## Distance to the site's neighbours and change in volume per atom of silicon-doped crystals

The table lists the distance to the site's neighbours and change in volume per atom of 10 silicon-doped crystals, calculated with PBEsol in VASP.

| crystal | crystal structure | defect | mean distance to neighbours (Å) | change in volume (%) |
|---|---|---|---|---|
| AlGaAu | I-4m2 | Si-doped, +4.5% biaxial strain in the (001) plane, cell of 24 atoms | 2.8690 | −0.64 |
| Al4Ag3 | R3m | Si-doped, cell of 28 atoms | 2.8379 | −0.51 |
| InSb | wurtzite | Si-doped, cell of 36 atoms | 2.6518 | −0.92 |
| Ga2SbP | R3m | Si-doped, cell of 32 atoms | 2.4988 | 0.44 |
| Al3SbAs2 | Imm2 | Si-doped, cell of 30 atoms | 2.4499 | −1.75 |
| Nb4C3 | R-3m | Si-doped, cell of 28 atoms | 2.4018 | 3.33 |
| AlGaAsN | P3m1 | Si-doped, cell of 32 atoms | 2.2951 | −0.23 |
| Ga2InP3 | I-4m2 | Si-doped, cell of 30 atoms | 2.2928 | −0.15 |
| Al4C3 | R-3m | Si-doped, −1.5% biaxial strain in the (0001) plane, cell of 28 atoms | 2.2081 | 3.49 |
| BN | Cmc2_1 | Si-doped, +1.6% biaxial strain in the (11-20) plane, cell of 32 atoms | 1.8412 | 1.81 |

Where the distance to the site's neighbours is larger, the change in volume per atom tends to be smaller. Compare Si-doped Al4Ag3 and Si-doped Al3SbAs2: the distance to the site's neighbours is 2.8379 Å against 2.4499 Å, so larger for Si-doped Al4Ag3, but the change in volume per atom of Si-doped Al4Ag3, −0.51 %, is larger than the −1.75 % of Si-doped Al3SbAs2. Si-doped Ga2SbP and Si-doped AlGaAsN likewise run against the trend, since the distance to the site's neighbours of Si-doped Ga2SbP is larger, 2.4988 Å compared with 2.2951 Å, while its change in volume per atom is larger, 0.44 % compared with −0.23 %. Si-doped AlGaAu has the largest distance to the site's neighbours in the table, 2.8690 Å, and Si-doped BN the smallest, 1.8412 Å.